Computed volume per atom and effective electron mass of crystals that contain oxygen

We calculated the volume per atom and effective electron mass of 18 crystals that contain oxygen with PBEsol, using GPAW 26.7.0, and collected the results in the table below.

| crystal | volume per atom (Å³) | electron mass (mₑ) |
|---|---|---|
| LaTiAlSnO6 (F-43m) | 11.322 | 1.36 |
| TiSnO4 (C2) | 23.567 | 0.84 |
| Zr2HfSiO8 (Immm) | 11.384 | 0.82 |
| SrCaZr2O6 (Imm2) | 13.278 | 0.71 |
| Na2BiSbO6 (R3) | 12.407 | 0.68 |
| ZrHfSiSnO8 (Pmmm) | 11.434 | 0.48 |
| HfAl2PbO6 (P4/mmm) | 10.156 | 0.48 |
| Mg2HfTiO6 (P4mm) | 12.927 | 0.47 |
| HfSi2SnO8 (Pmmm) | 10.103 | 0.46 |
| LuPO4 (I4_1/amd) | 11.498 | 0.46 |
| Na2TaNbO6 (Pmm2) | 12.323 | 0.45 |
| NaZr2BiO6 (P4/mmm) | 13.659 | 0.41 |
| Sr2HfSnO6 (P4/mbm) | 13.389 | 0.37 |
| ScZn2Al3O8 (R-3m) | 10.074 | 0.35 |
| ZrHfPb2O6 (Fm-3m) | 14.080 | 0.26 |
| NaYGe2O6 (P4/mmm) | 10.452 | 0.21 |
| Mg2ZnCdS2O2 (Pm) | 16.865 | 0.21 |
| GeSnO4 (P-42_1m) | 10.759 | 0.19 |

Within this set of crystals, the effective electron mass showed no clear dependence on the volume per atom.